For each of 12 crystals that contain nitrogen, the table shows the density, longitudinal speed of sound and maximum zone-centre phonon frequency without LO shift. These are calculated values (PET-OMat-S, UPET).

```
crystal             density (g/cm³)  longitudinal speed of sound (km/s)  max. phonon at Γ, no LO shift (cm⁻¹)
In5As4N (I-4m2)                 5.6                               4.056                                   356
ScAlGa2N4 (R3m)                 5.6                               8.268                                   687
YSc2In2N5 (I4mm)                6.2                               6.993                                   595
Zr3TaN4 (R-3m)                  9.0                               6.821                                   513
Ti3CrCN3 (Pm)                   5.5                               9.388                                   690
Sc5GaN6 (P-6m2)                 3.9                               7.969                                   656
Sc5Al3N8 (C2/m)                 4.2                               9.740                                   696
HfMoN2 (P-6)                   10.8                               6.476                                   674
Li12MoTeN8 (P-4m2)              3.1                               7.374                                   842
Zr2Ta2VN5 (P-6m2)              10.0                               7.146                                   602
Zr2Hf3CrN6 (P2/m)              10.4                               6.358                                   540
HfTi2CN2 (P3m1)                 8.2                               7.560                                   627
```

The highest longitudinal speed of sound belongs to Sc5Al3N8 (9.740 km/s), the lowest longitudinal speed of sound to In5As4N (4.056 km/s). Ordering the crystals by rising longitudinal speed of sound puts them roughly in order of rising maximum zone-centre phonon frequency without LO shift too. Compare ScAlGa2N4 and Li12MoTeN8. The longitudinal speed of sound is 8.268 km/s for ScAlGa2N4 and 7.374 km/s for Li12MoTeN8, so ScAlGa2N4 has the higher longitudinal speed of sound. Still, its maximum zone-centre phonon frequency without LO shift of 687 cm⁻¹ is lower than the 842 cm⁻¹ of Li12MoTeN8. Zr2Ta2VN5 and HfMoN2 are another exception. Zr2Ta2VN5 has the higher longitudinal speed of sound (7.146 km/s against 6.476 km/s), yet its maximum zone-centre phonon frequency without LO shift is lower than that of HfMoN2: 602 cm⁻¹ against 674 cm⁻¹. Averaged over the 4 crystals that contain scandium, the longitudinal speed of sound is 8.242 km/s. For the others it is 6.897 km/s.